The table below gives calculated values of the mean nearest-neighbour distance and band gap for 17 films with (001) faces that contain oxygen. All calculations used LDA as implemented in SIESTA.

```
crystal         crystal structure                     film  mean nearest-neighbour distance (Å)  band gap (eV)
MgO(001)                rock salt                    6.3 Å                               2.0811           3.90
HfO2(001)                       –   8 Å, Hf at the surface                               1.9822           3.16
ZrTiO4(001)                I4_1/a                   10.4 Å                               1.8749           3.07
TiO2(001)                    C2/m                    6.3 Å                               1.8420           2.55
NbInO4(001)                  P2/c                    7.7 Å                               1.9244           2.43
MgGeO3(001)                  Pnma                    9.9 Å                               1.9022           1.81
Mg2ZnCdO4(001)                  –  12 Å, Cd at the surface                               2.0912           0.64
Hf3V2O10(001)                   –    8 Å, V at the surface                               1.8908           0.36
SnO2(001)                  rutile                    8.0 Å                               2.0148           0.34
Hf3Ta2O10(001)                  –   8 Å, Ta at the surface                               1.9417           0.32
Mg2ZnSnO4(001)                  –  12 Å, Sn at the surface                               2.0844           0.00
IrO2(001)                  rutile                    7.9 Å                               1.9032           0.00
TiWO4(001)                P-42_1m                   11.6 Å                               1.9101           0.00
Ca2CuO3(001)                 Immm                   18.1 Å                               2.0289           0.00
Sr2CrO4(001)               I4/mmm                   18.8 Å                               2.0635           0.00
CdO(001)                rock salt                   11.7 Å                               2.3205           0.00
VO2(001)                 P4_2/mnm                    5.6 Å                               1.7705           0.00
```

For these crystals, knowing the band gap gives little indication of the mean nearest-neighbour distance.